For 9 crystals that contain aluminium, we calculate the maximum zone-centre phonon frequency without LO shift, Poisson's ratio, elastic constant C44 and phonon-limited resistivity at 300 K with PBEsol, running the calculations in the unnamed code, and collect the results in the table below.

\begin{tabular}{lrrrrr}
\hline
crystal & structure & max. phonon at Γ, no LO shift (cm⁻¹) & Poisson's ratio & C44 (GPa) & resistivity from phonons at 300 K (μΩ cm) \\
\hline
TaAlIr2 & P4/mmm & 359 & 0.28 & 164 & 7.7 \\
V3Al2WC2 & P3m1 & 710 & 0.21 & 158 & 17.2 \\
ZrTaAlC & P6\_3mc & 637 & 0.22 & 130 & 16.9 \\
Ti2Al2Cu2PtRh & P-4m2 & 333 & 0.38 & 86 & 76.6 \\
AlNiAg & I4mm & 299 & 0.35 & 84 & 7.6 \\
Al6Ru & R-3 & 393 & 0.26 & 76 & 19.6 \\
Sc6Al2O & Fm-3m & 456 & 0.24 & 66 & 45.1 \\
NbAlPC & P3m1 & 621 & 0.34 & 49 & 24.5 \\
AlCuAg & half-Heusler & 243 & 0.46 & 8 & 6.0 \\
\hline
\end{tabular}

The table shows an opposing tendency: a higher maximum zone-centre phonon frequency without LO shift usually goes with a lower Poisson's ratio. With a maximum zone-centre phonon frequency without LO shift of 621 cm⁻¹, NbAlPC outranks Al6Ru at 393 cm⁻¹. Its Poisson's ratio, however, comes out higher: 0.34 for NbAlPC against 0.26 for Al6Ru. Split the table in two: 3 crystals contain carbon and average a Poisson's ratio of 0.26, and the remaining ones average 0.33.